# A comparison of volume per atom, Young's modulus and formation energy across crystals of two elements

For 15 crystals of two elements, the volume per atom, Young's modulus and formation energy were calculated with SevenNet-0, using SevenNet 0.13.0, and the results are collected in the following table.

```
crystal    structure  volume per atom (Å³)  Young's modulus (GPa)  formation energy (eV/atom)
CoCu              C2                 11.43                 128.72                       0.144
Si15C           Amm2                 18.94                 108.68                       0.103
Ta7In          Im-3m                 18.56                  47.88                       0.087
InN      zinc blende                 16.18                 128.87                       0.045
Co3Rh     Cu3Au type                 11.60                 171.23                       0.027
SiGe            P3m1                 21.87                  82.21                      -0.006
Pd3Pt     Cu3Au type                 15.49                 127.62                      -0.016
Mn2Mo       P6_3/mmc                 12.37                 124.36                      -0.120
Ni2Mo       P6_3/mmc                 12.13                 187.91                      -0.136
GeS        rock salt                 20.21                  69.11                      -0.145
Cd2Pd         I4/mcm                 20.28                  28.62                      -0.322
ThPt3     Cu3Au type                 19.07                 105.38                      -1.072
BeS         wurtzite                 14.48                 127.92                      -1.074
Y2S3           P-3m1                 23.50                  49.45                      -1.997
TiO2        fluorite                  9.35                 256.44                      -2.878
```

The Young's modulus is highest for TiO2, at 256.44 GPa, and lowest for Cd2Pd, at 28.62 GPa. Crystals with a higher Young's modulus tend, on the whole, to have a smaller volume per atom. InN departs from this tendency. Its Young's modulus is higher than that of Mn2Mo (128.87 GPa against 124.36 GPa), yet its volume per atom is larger (16.18 Å³ against 12.37 Å³).